# Maximum shift of a host atom and density of states near the Fermi level of titanium vacancies

Using Quantum ESPRESSO 7.5 and PBE, we calculated the maximum shift of a host atom and density of states near the Fermi level of 16 titanium vacancies, and the table that follows lists them for each crystal.

| crystal | crystal structure | defect | max. shift of a host atom (Å) | DOS within 0.4 eV of the Fermi level (states/eV per atom) |
|---|---|---|---|---|
| Ti | hcp | Ti vacancy, cell of 35 atoms | 0.044 | 1.30 |
| TiTa3C4 | Pm-3m | Ti vacancy, cell of 31 atoms | 0.057 | 0.27 |
| TiRu | CsCl type | Ti vacancy, cell of 31 atoms | 0.080 | 0.38 |
| TiNbAlC | P-3m1 | Ti vacancy, cell of 31 atoms | 0.085 | 0.52 |
| TiAl4Cu | I-4m2 | Ti vacancy, cell of 23 atoms | 0.087 | 0.41 |
| Ti4AlInC2 | P-6m2 | Ti vacancy (site 2 of 2), cell of 31 atoms | 0.090 | 0.53 |
| ZrTi7N4 | Amm2 | Ti vacancy (site 3 of 4), cell of 23 atoms | 0.100 | 0.65 |
| Hf2Ti2CN3 | Pmm2 | Ti vacancy (next to 2 C and 4 N), cell of 31 atoms | 0.103 | 0.31 |
| Ti4ZnSiC2 | P-6m2 | Ti vacancy (site 2 of 2), cell of 31 atoms | 0.111 | 0.51 |
| TiWSi2 | Imm2 | Ti vacancy, cell of 31 atoms | 0.120 | 0.48 |
| Ti2SiGe | Pmmm | Ti vacancy (site 1 of 2), cell of 31 atoms | 0.126 | 0.70 |
| ZrTiN2 | P4/mmm | Ti vacancy, cell of 31 atoms | 0.126 | 0.41 |
| Ti8Si7Ge | P2/m | Ti vacancy (next to 8 Si and 4 Ti), cell of 31 atoms | 0.153 | 0.67 |
| Ti3NbSi4 | Pmmm | Ti vacancy (site 3 of 3), cell of 31 atoms | 0.156 | 0.63 |
| TiNbSi4 | Amm2 | Ti vacancy, cell of 29 atoms | 0.178 | 0.33 |
| TiTaNi4 | F-43m | Ti vacancy, cell of 23 atoms | 0.325 | 1.11 |

The density of states near the Fermi level and the maximum shift of a host atom do not appear to be related in any clear way for these crystals. Of all the crystals here, the Ti vacancy in TiTaNi4 has the largest maximum shift of a host atom (0.325 Å), while the Ti vacancy in Ti has the smallest (0.044 Å).